### Calculated net spin moment per atom and formation energy of crystals that contain oxygen

The table lists net spin moment per atom and formation energy for 10 crystals that contain oxygen, calculated with PBE+U in VASP. Unlike the other columns, the mean atomic mass is fixed by the formula alone.

| crystal | structure | net moment per atom (μB) | mean atomic mass (u) | formation energy (eV/atom) |
|---|---|---|---|---|
| CoCuAgO2 | Pnma | 0.55 | 52.47 | -0.765 |
| Na2CrI6O18 | P-1 | 0.07 | 42.49 | -1.116 |
| Na4Fe3O6 | C2/m | 0.00 | 27.35 | -1.592 |
| CsVCuO4 | P31c | 0.14 | 44.48 | -1.932 |
| SrMn4O6 | P-4m2 | 0.00 | 36.67 | -1.972 |
| Li4AlCo3O8 | R-3m | 0.00 | 22.47 | -2.105 |
| Co4OF6 | Ccce | 0.00 | 33.25 | -2.120 |
| GdMnAgO4 | P4/nmm | 1.43 | 54.86 | -2.142 |
| LiAl2Co3O8 | R3m | 0.00 | 26.12 | -2.224 |
| Ba3Mn2IrO9 | R-3m | 0.53 | 57.21 | -2.332 |

Averaged over the 3 crystals that contain manganese, the net spin moment per atom is 0.65 μB, against 0.11 μB for the rest. A larger net spin moment per atom generally goes with a higher mean atomic mass here, though not in every case. The tendency fails for CoCuAgO2 compared with Ba3Mn2IrO9. Its net spin moment per atom is larger (0.55 μB against 0.53 μB), but its mean atomic mass is lower (52.47 u against 57.21 u). Such calculations cannot tell whether all of these crystals can be prepared. Some of them are known only on paper.